Below are the isotopically pure lattice thermal conductivity at 300 K, maximum zone-centre phonon frequency without LO shift and density of 8 crystals that contain sulfur. They were calculated with PBEsol. The program was GPAW.

```
crystal            lattice thermal conductivity at 300 K, single isotopes (W/(m K))  max. phonon at Γ, no LO shift (cm⁻¹)  density (g/cm³)
Be2SeS (I-42d)                                                                   74                                637.10             3.44
FeS2 (Pa-3)                                                                      55                                442.49             5.23
RuS2 (Pa-3)                                                                      41                                438.27             6.31
ZnBeS2 (P-4m2)                                                                   35                                567.42             3.46
LiNbS2 (P6_3/mmc)                                                                16                                469.02             4.41
MgCdS2 (P-4m2)                                                                   11                                341.45             3.54
Cd2SeS (P-4m2)                                                                   10                                252.27             5.31
Cs2PtS2 (Immm)                                                                    3                                345.30             6.23
```

The isotopically pure lattice thermal conductivity at 300 K ranges from 3 W/(m K) for Cs2PtS2 to 74 W/(m K) for Be2SeS. As a rule, a higher maximum zone-centre phonon frequency without LO shift goes with a higher isotopically pure lattice thermal conductivity at 300 K in this table. Compare ZnBeS2 with FeS2. The maximum zone-centre phonon frequency without LO shift is higher for ZnBeS2 (567.42 cm⁻¹ against 442.49 cm⁻¹). The isotopically pure lattice thermal conductivity at 300 K is lower for ZnBeS2 (35 W/(m K) against 55 W/(m K)). This runs against the tendency. The comparison of LiNbS2 with RuS2 also runs against the tendency. The maximum zone-centre phonon frequency without LO shift is 469.02 cm⁻¹ for LiNbS2 and 438.27 cm⁻¹ for RuS2, so it is higher for LiNbS2. The isotopically pure lattice thermal conductivity at 300 K is 16 W/(m K) for LiNbS2 and 41 W/(m K) for RuS2, so it is lower for LiNbS2.